Calculations with PBEsol in Quantum ESPRESSO gave the mean nearest-neighbour distance, density and formation energy shown here. The table contains 11 crystals of three elements. The mean atomic mass was taken from the formula, not from the calculations.

```
crystal            mean atomic mass (u)  mean nearest-neighbour distance (Å)  density (g/cm³)  formation energy (eV/atom)
Ca3PF3 (Pm-3m)                     29.7                                2.614              2.4                       -2.65
SrCa2P2 (P-3m1)                    45.9                                2.893              2.8                       -1.16
Ba2Cl3F (Pn-3m)                    66.7                                3.056              3.8                       -2.84
YSc5N6 (Pmmm)                      33.1                                2.238              4.7                       -2.03
YScN2 (Fd-3m)                      40.5                                2.311              5.3                       -1.94
SiSnC2 (P3m1)                      42.7                                1.972              5.4                        0.41
In3SbAs2 (P3m1)                   102.7                                2.663              5.6                       -0.14
TiAlNi2 (Heusler)                  48.1                                2.523              6.5                       -0.63
Pb5SeS4 (Immm)                    124.3                                2.949              7.9                       -0.56
HfGa2Co2 (I4/mmm)                  87.2                                2.417             10.2                       -0.29
Hf4ZnAu (C2/m)                    162.7                                2.899             13.9                       -0.32
```

Among these crystals, the density is highest for Hf4ZnAu (13.9 g/cm³). It is lowest for Ca3PF3 (2.4 g/cm³). The mean atomic mass and the density tend to rise together. Where the mean atomic mass is higher, the density is mostly higher too.

Ba2Cl3F and SiSnC2 form an exception. The mean atomic mass of Ba2Cl3F is 66.7 u, against 42.7 u for SiSnC2. The density of Ba2Cl3F is 3.8 g/cm³, which is lower than the 5.4 g/cm³ of SiSnC2. Ba2Cl3F is less dense than SiSnC2. Its atoms are heavier. Each atom of Ba2Cl3F occupies 29.3 Å³, each atom of SiSnC2 only 13.1 Å³. That difference in volume explains the density fully.